We calculated the ionisation energy and electron affinity of 16 films with (001) faces with LDA, using CP2K. The values are collected below.

```
crystal          crystal structure                     film  ionisation energy (eV)  electron affinity (eV)
Al2Ge2O7(001)                 C2/c                    9.1 Å                     8.2                   4.473
NaAsClF5(001)                    –   8 Å, Cl at the surface                     8.1                   4.590
MgF2(001)                   rutile                    7.7 Å                     7.9                   2.078
CdCl2(001)                    Pnnm                    7.8 Å                     7.7                   5.143
TiO2(001)                     Pbcn                   12.2 Å                     7.1                   4.735
GeO2(001)                   rutile                    4.3 Å                     7.0                   6.322
KCl(001)                 rock salt                   15.6 Å                     6.4                   1.395
SnSO(001)                    P2_13                    8.6 Å                     6.1                   5.500
Zr3Si3S4O8(001)                  –    8 Å, S at the surface                     6.1                   4.843
RbI(001)                         –   8 Å, Rb at the surface                     5.8                   2.146
CsI(001)                         –   8 Å, Cs at the surface                     5.6                   1.736
Sc3Al2N5(001)                    –  11 Å, Al at the surface                     5.5                   5.448
CdBiS2Cl(001)                 Pnma                   18.8 Å                     5.2                   4.365
ZrSO(001)                    P2_13                   11.3 Å                     4.9                   3.107
Sn2PbSe3(001)                    –   9 Å, Sn at the surface                     4.6                   4.323
YN(001)                  rock salt                   12.1 Å                     3.5                   3.522
```

- At the two ends of the ionisation energy range are Al2Ge2O7(001), with 8.2 eV, and YN(001), with 3.5 eV.
- We see no clear link between the ionisation energy and the electron affinity among these crystals.
- Similar ionisation energies do not imply similar electron affinities: CsI(001) and Sc3Al2N5(001) have ionisation energies of 5.6 eV and 5.5 eV but electron affinities of 1.736 eV and 5.448 eV.